# Computed maximum shift of a host atom and outward shift of the neighbours, point defects in crystals that contain aluminium

Given: the maximum shift of a host atom and outward shift of the neighbours of 6 point defects in crystals that contain aluminium, as calculated with EAM in LAMMPS.

| crystal | crystal structure | defect | max. shift of a host atom (Å) | mean outward shift of neighbours (Å) |
|---|---|---|---|---|
| TaAl3 | I4/mmm | Ta vacancy, cell of 35 atoms | 0.723 | -0.13 |
| AlCu | P4/mmm | Cu vacancy, +1.5% biaxial strain in the (001) plane, cell of 31 atoms | 0.049 | -0.01 |
| Al3Ni | Cmmm | Al vacancy (next to 8 Al and 4 Ni), cell of 47 atoms | 1.332 | -0.13 |
| Al5Cu | P-3m1 | Cu vacancy, cell of 47 atoms | 0.075 | -0.04 |
| Al4Ni | I4/m | Al vacancy, cell of 29 atoms | 0.192 | -0.05 |
| TiAl2 | I4_1/amd | Al vacancy (next to 6 Al and 6 Ti), cell of 23 atoms | 0.043 | -0.01 |

Crystals with a larger maximum shift of a host atom mostly have a smaller outward shift of the neighbours.